The values in the table are computed ones: the electron affinity and minimum direct gap of 16 films that contain silicon, from HSE06@PBE runs in GPAW. The crystal structures were relaxed beforehand with PBE, a different method from the one used for these values.

| crystal | crystal structure | film | electron affinity (eV) | minimum direct gap (eV) |
|---|---|---|---|---|
| ZrSiO4(100) | I-4m2 | 7.5 Å | 2.2 | 5.284 |
| SiO2(100) | P4_32_12 | 5.1 Å | 2.5 | 7.504 |
| SiGe(100) | Pmma | 4.0 Å, H-capped | 2.6 | 2.848 |
| MgSiN2(11-20) | R3m | 6.2 Å | 2.9 | 2.953 |
| Si5Ge(100) | I-4m2 | 5.9 Å, H-capped | 3.0 | 2.201 |
| Si3Ge(100) | P2/m | 6.4 Å, H-capped | 3.2 | 2.083 |
| Si2SO3(100) | – | 8 Å, S at the surface | 3.3 | 2.570 |
| Si2Sn(100) | I-4m2 | 6.2 Å, H-capped | 3.3 | 1.627 |
| Si3N4(0001) | – | 7 Å, N at the surface | 3.4 | 3.256 |
| Si15Sb2N18(0001) | – | 7 Å, Sb at the surface | 3.5 | 2.358 |
| Si2Ge(001) | C2/c | 16.2 Å, H-capped | 3.6 | 1.298 |
| SiGe2(001) | Cmcm | 9.9 Å, H-capped | 3.6 | 1.063 |
| ZnSiN2(11-20) | P3m1 | 10.7 Å | 3.7 | 2.364 |
| MgSiSb2(010) | Pna2_1 | 4.5 Å | 4.0 | 1.414 |
| ZnSiP2(110) | I-42d | 9.6 Å | 4.4 | 1.799 |
| Ga2SiGeO7(010) | Cm | 4.1 Å | 5.4 | 2.126 |

In the electron affinity column the two ends are Ga2SiGeO7(010) and ZrSiO4(100): Ga2SiGeO7(010) has the largest electron affinity with 5.4 eV, and ZrSiO4(100) the smallest electron affinity with 2.2 eV. The electron affinity and the minimum direct gap broadly run against each other here. Where the electron affinity is larger, the minimum direct gap is mostly smaller. Compare ZnSiN2(11-20) with Si2Sn(100). Although ZnSiN2(11-20) has a larger electron affinity (3.7 eV versus 3.3 eV), its minimum direct gap is larger (2.364 eV versus 1.627 eV). Ga2SiGeO7(010) and Si2Ge(001) do not follow the tendency either. With 5.4 eV for Ga2SiGeO7(010) and 3.6 eV for Si2Ge(001), the electron affinity is larger for Ga2SiGeO7(010), while the minimum direct gap is larger for Ga2SiGeO7(010), at 2.126 eV against 1.298 eV.